Calculated band gaps of crystals that contain gallium

I calculated the band gaps of 13 crystals that contain gallium with r2SCAN+D3(BJ), using VASP, and the values are collected below. Before these calculations, the structures were relaxed with LDA. The mean atomic mass is taken from the formula and is not an output of the calculations. Calculations of this kind leave open whether all of these crystals can be made. Some have only been proposed on paper.

| crystal | structure | mean atomic mass (u) | band gap (eV) |
|---|---|---|---|
| Ga3AlN4 | Cm | 36.52 | 3.1 |
| Al3GaAsP3 | R3m | 39.81 | 1.7 |
| AlGa3P4 | Cm | 45.01 | 1.8 |
| AlGa3SbN3 | Pmm2 | 49.99 | 0.0 |
| AlGa3SbP3 | Pmm2 | 56.35 | 1.1 |
| Ga2AsP | P-4m2 | 61.34 | 1.5 |
| Ga3AlAs4 | Cm | 66.98 | 1.2 |
| AlGa3SbAs3 | Pmm2 | 72.83 | 0.9 |
| AlGa3Sb4 | Cm | 90.40 | 0.5 |
| GaInSbAs | R3m | 95.31 | 0.0 |
| La2GaInAg4 | R-3m | 111.73 | 0.0 |
| Ga3In2AuSb6 | P3m1 | 113.86 | 0.0 |
| La2GaAg4Pb | R-3m | 123.28 | 0.0 |

Along AlGa3SbN3 0.0 eV, AlGa3SbP3 1.1 eV, AlGa3SbAs3 0.9 eV, one element goes down a group of the periodic table, and the band gap rises at some steps and falls at others. Most crystals with a larger band gap have a lower mean atomic mass. One exception is AlGa3SbAs3: its band gap is larger than that of AlGa3SbN3 (0.9 eV against 0.0 eV), yet its mean atomic mass is higher (72.83 u against 49.99 u).